### Computed mean nearest-neighbour distance, formation energy and density across crystals of four elements

The table below lists the mean nearest-neighbour distance, formation energy and density of 17 crystals of four elements, calculated with LDA in the unnamed plane-wave code. Mean atomic masses were derived from the formulas, not obtained from the calculations.

```
crystal      structure  mean atomic mass (u)  mean nearest-neighbour distance (Å)  formation energy (eV/atom)  density (g/cm³)
Ga4B2Sb5P           P1                 78.36                                 2.28                      0.0704              5.9
ZrTlCuN2         P-4m2                 77.43                                 2.24                     -0.4325              7.5
TaMo2SnS8        P-6m2                 62.34                                 2.44                     -0.8381              5.7
Sr3CdIrO6         R-3c                 60.32                                 2.16                     -2.3259              7.4
ReMoSe2S2         P3m1                 84.04                                 2.42                     -0.6075              7.8
Ru2PS2Br          P2_1                 62.86                                 2.25                     -0.6063              6.7
Sr2TiRuO6       P4/mmm                 42.02                                 2.07                     -2.8820              6.1
ZrHf2Ti2N5         R3m                 61.40                                 2.17                     -2.0991              9.8
Rb2TeBr5Cl        I4mm                 81.50                                 2.86                     -1.3642              4.4
ScAlGa2S6           R3                 40.37                                 2.37                     -1.1269              3.7
Zn3BeCd4Se8         Pm                 80.41                                 2.41                     -0.5820              5.7
ZrTi4Nb3N8         R3m                 42.09                                 2.12                     -1.8561              7.1
NiCu7Ag2Pt2       Pmm2                 92.45                                 2.55                     -0.0092             12.4
ScGaIn2O6           R3                 44.03                                 2.01                     -2.4183              6.5
ScAlGa2Se6          R3                 68.52                                 2.50                     -0.8158              5.4
CaTaNb2O6         Amm2                 50.28                                 2.01                     -2.6514              6.9
Mn6NiIrN2       P4/mmm                 60.86                                 1.97                     -0.3363             10.3
```

Mean nearest-neighbour distance ranges from 1.97 Å for Mn6NiIrN2 up to 2.86 Å for Rb2TeBr5Cl. Mean nearest-neighbour distance and mean atomic mass tend to rise together here, with some exceptions. One exception: ScAlGa2S6 has the larger mean nearest-neighbour distance (2.37 Å against 1.97 Å for Mn6NiIrN2), yet its mean atomic mass (40.37 u) is lower than that of Mn6NiIrN2 (60.86 u). TaMo2SnS8 and Ga4B2Sb5P form a further exception. TaMo2SnS8 has the larger mean nearest-neighbour distance (2.44 Å against 2.28 Å), yet its mean atomic mass (62.34 u) is lower than that of Ga4B2Sb5P (78.36 u). TaMo2SnS8 and ReMoSe2S2 have nearly the same mean nearest-neighbour distance (2.44 Å and 2.42 Å) but clearly different mean atomic masses (62.34 u and 84.04 u).